For 8 films with (110) faces, maximum atomic spin moment, density of states near the Fermi level and mean nearest-neighbour distance were calculated with vdW-DF-cx, using SIESTA. The results are tabulated below.

```
crystal       crystal structure                    film  max. spin moment of an atom (μB)  DOS within 0.2 eV of the Fermi level (states/eV per atom)  mean nearest-neighbour distance (Å)
V2MnCo(110)              P4/mmm                   4.0 Å                               0.0                                                        1.0                                2.308
Co3Ni(110)               P4/mmm                   3.4 Å                               1.8                                                        1.3                                2.347
MnNi(110)             CsCl type                  10.3 Å                               3.7                                                        0.6                                2.447
FeNiPt2(110)                  –  8 Å, Ni at the surface                               3.1                                                        0.9                                2.544
FeCoPt2(110)                  –  8 Å, Co at the surface                               3.0                                                        1.2                                2.549
NiPt(110)                P4/mmm                   5.7 Å                               0.8                                                        1.7                                2.573
FePt(110)                     –  8 Å, Fe at the surface                               3.2                                                        1.1                                2.628
MnFePt2(110)                  –  8 Å, Mn at the surface                               4.1                                                        0.8                                2.650
```

Density of states near the Fermi level is highest for NiPt(110), at 1.7 states/eV per atom, and lowest for MnNi(110), at 0.6 states/eV per atom. In most pairs of crystals, the one with the higher density of states near the Fermi level has the smaller maximum atomic spin moment. Co3Ni(110) and V2MnCo(110) go against this tendency. Co3Ni(110) has the higher density of states near the Fermi level (1.3 states/eV per atom against 1.0 states/eV per atom), yet its maximum atomic spin moment is larger: 1.8 μB against 0.0 μB. Mean density of states near the Fermi level: 0.8 states/eV per atom for the 3 crystals that contain manganese, 1.2 states/eV per atom for the rest.